We list below the electron affinity and minimum direct gap of 8 films with (110) faces. None of these numbers is measured: all come from PBE+D3 calculations run in SIESTA. The atomic positions and cell shapes come from an earlier relaxation with PBE.

| crystal | crystal structure | film | electron affinity (eV) | minimum direct gap (eV) |
|---|---|---|---|---|
| SiGeO4(110) | C222_1 | 10.1 Å | 4.478 | 3.88 |
| Mg2As2O7(110) | C2/m | 5.2 Å | 4.149 | 3.14 |
| In2Si2O7(110) | C2/m | 10.5 Å | 5.130 | 2.13 |
| SiO2(110) | C222_1 | 13.2 Å | 5.008 | 1.45 |
| GeSnO4(110) | I4_1md | 9.4 Å | 6.451 | 1.37 |
| ZnGeP2(110) | I-42d | 3.9 Å | 4.340 | 1.36 |
| Na2LiGaAs2(110) | Cmce | 4.6 Å | 2.712 | 1.11 |
| GaP(110) | zinc blende | 5.8 Å | 4.778 | 0.88 |

Knowing the electron affinity of a crystal in this table tells us little about its minimum direct gap. Averaged over the 5 crystals that contain oxygen, the electron affinity is 5.043 eV, compared with 3.943 eV for the remaining crystals.